The table lists the net spin moment per atom, volume per atom and formation energy of 15 crystals that contain manganese, calculated with PBE in VASP. Mean atomic masses come from the chemical formulas, not from the calculations.

```
crystal,structure,net moment per atom (μB),volume per atom (Å³),formation energy (eV/atom),mean atomic mass (u)
TiMnO4,Cmmm,0.5,10.1,-2.352,28
Mn2ZnFeC,P4/mmm,1.2,11.3,-0.056,49
Mn2FeNiP2,Pmc2_1,1.0,11.4,-0.586,48
Lu2Mn6Rh3C6,P6/mmm,0.0,11.7,-0.012,62
Mn4IrSi7,I-4m2,0.0,12.5,-0.222,51
Mn3Ga,I4/mmm,0.4,12.6,-0.124,59
MnCoPt,P3m1,1.8,13.5,-0.024,103
Mn4Ir7P6,I4/mmm,0.0,14.3,-0.343,103
Mn2Ga2Ge,P-4c2,0.8,15.1,0.085,64
MnFeSe2,P-3m1,1.2,16.6,-0.220,67
ScMn4Ni5Sn5,R3m,0.8,17.5,-0.166,77
Mn2Hg2N,Cmmm,0.0,18.0,0.583,105
Na3MnIn2,Fd-3m,0.6,26.4,0.047,59
Mn3CdSe4,P3m1,1.9,27.0,-0.433,74
Ba3MnSi3,Cmce,0.0,31.6,-0.182,79
```

Of all entries, Ba3MnSi3 has the largest volume per atom, at 31.6 Å³, and TiMnO4 the smallest, at 10.1 Å³. As the mean atomic mass rises, the volume per atom mostly rises too, though not in every case. MnCoPt runs against this trend: its mean atomic mass is higher than that of Na3MnIn2 (103 u against 59 u), yet its volume per atom, at 13.5 Å³, is smaller than the 26.4 Å³ of Na3MnIn2.